Computed bulk modulus, Poisson's ratio and elastic constant C13 for crystals of three elements

Below are 15 crystals of three elements. For each one the table gives the bulk modulus, Poisson's ratio and elastic constant C13, as calculated with PET-MAD-S 1.6+D3(BJ) in UPET.

| crystal | bulk modulus (GPa) | Poisson's ratio | C13 (GPa) |
|---|---|---|---|
| MgPb2Br6 (P-31m) | 33 | 0.32 | 27.68 |
| Al5GaN6 (P31m) | 198 | 0.24 | 98.20 |
| GaAsS4 (I-4) | 26 | 0.23 | 26.63 |
| ZnMoN2 (P6_3/mmc) | 287 | 0.29 | 146.21 |
| MoSeS (P-3m1) | 45 | 0.22 | 3.58 |
| Mg3SbP (P3m1) | 53 | 0.37 | 27.50 |
| MgZnSe2 (P-6m2) | 59 | 0.34 | 36.29 |
| MgGeN2 (R-3m) | 216 | 0.20 | 46.90 |
| CaMoN2 (P6_3/mmc) | 223 | 0.21 | 87.14 |
| ZnGeN2 (R3m) | 165 | 0.27 | 75.18 |
| MgSnO3 (R-3) | 163 | 0.27 | 83.53 |
| In2TeSe (R3m) | 27 | 0.27 | 12.55 |
| MoAsBr (R3m) | 58 | 0.30 | 21.71 |
| MgGeO3 (R-3) | 186 | 0.26 | 84.03 |
| Ga6As5P (P3m1) | 69 | 0.24 | 27.65 |

Of all entries, ZnMoN2 has the highest bulk modulus at 287 GPa, and GaAsS4 has the lowest bulk modulus at 26 GPa. In most cases, the crystals with a higher bulk modulus also show a higher elastic constant C13. Exceptions exist. Take MoSeS: its bulk modulus, 45 GPa, is higher than that of GaAsS4, 26 GPa. Yet its elastic constant C13, 3.58 GPa, is lower than that of GaAsS4, 26.63 GPa. On average, the bulk modulus is 218 GPa for the 5 crystals that contain nitrogen, and 72 GPa for the others.